Each of the 10 films that contain silicon below is given with its minimum direct gap and electron affinity. These were calculated with PBE in SIESTA. The crystal structures used here were relaxed beforehand with PBEsol.

```
crystal          crystal structure             film  minimum direct gap (eV)  electron affinity (eV)
NaSi2(001)                  P4_132            6.4 Å                      0.2                     3.7
Si5C(100)                    I-4m2  5.4 Å, H-capped                      0.3                     3.8
Mg6SiGe2(001)                 Immm           13.5 Å                      0.5                     3.1
ZrSiC2(10-10)               P6_3mc            8.6 Å                      0.6                     2.5
ZnSiAs2(110)                 I-42d            7.9 Å                      0.9                     4.4
SrAl2Si2(11-20)              P-3m1            4.2 Å                      0.9                     3.1
Si2GeC(010)                     Cm            3.5 Å                      1.0                     3.9
Si3Ge2(100)                   C2/m  9.8 Å, H-capped                      1.1                     3.3
Si3GeSn2(100)                 Imm2  4.1 Å, H-capped                      1.5                     3.3
Si3Ge(11-20)                   R3m  3.9 Å, H-capped                      2.2                     2.9
```

Knowing the electron affinity of a crystal here says little about its minimum direct gap. Of these crystals, ZnSiAs2(110) has the largest electron affinity, at 4.4 eV. ZrSiC2(10-10) has the smallest electron affinity, at 2.5 eV.